Data for crystals of space group Cm: effective electron mass, band gap, volume per atom and effective hole mass

The table below lists the effective electron mass, band gap, volume per atom and effective hole mass of 9 crystals of space group Cm, as I calculated them with PBE in VASP.

| crystal | electron mass (mₑ) | band gap (eV) | volume per atom (Å³) | hole mass (mₑ) |
|---|---|---|---|---|
| Cs2SnI3BrCl2 | 0.38 | 0.744 | 43.182 | 0.8 |
| K2Na5AgSe4 | 0.19 | 1.003 | 27.367 | 1.3 |
| Al8In2Sb4AsP5 | 0.14 | 0.552 | 25.550 | 0.3 |
| Y2In3BP6 | 0.32 | 0.299 | 24.078 | 0.4 |
| ZrHf2SiS8 | 0.56 | 1.139 | 23.684 | 1.4 |
| CaSiGe2S5 | 1.48 | 0.546 | 21.741 | 0.5 |
| SiGeSN2 | 0.45 | 2.874 | 15.130 | 1.5 |
| LuIn3O6 | 0.22 | 1.466 | 13.850 | 3.1 |
| YSc4B2N7 | 1.25 | 0.806 | 12.079 | 0.9 |

Where the band gap is larger, the effective hole mass tends to be larger too. One deviation concerns Al8In2Sb4AsP5 and Y2In3BP6: with 0.552 eV against 0.299 eV, Al8In2Sb4AsP5 has the larger band gap, yet its effective hole mass, 0.3 mₑ, is smaller than the 0.4 mₑ of Y2In3BP6. The effective hole mass ranges from 0.3 mₑ for Al8In2Sb4AsP5 to 3.1 mₑ for LuIn3O6.

Calculated with PBE, band gaps are usually smaller than those found in measurements.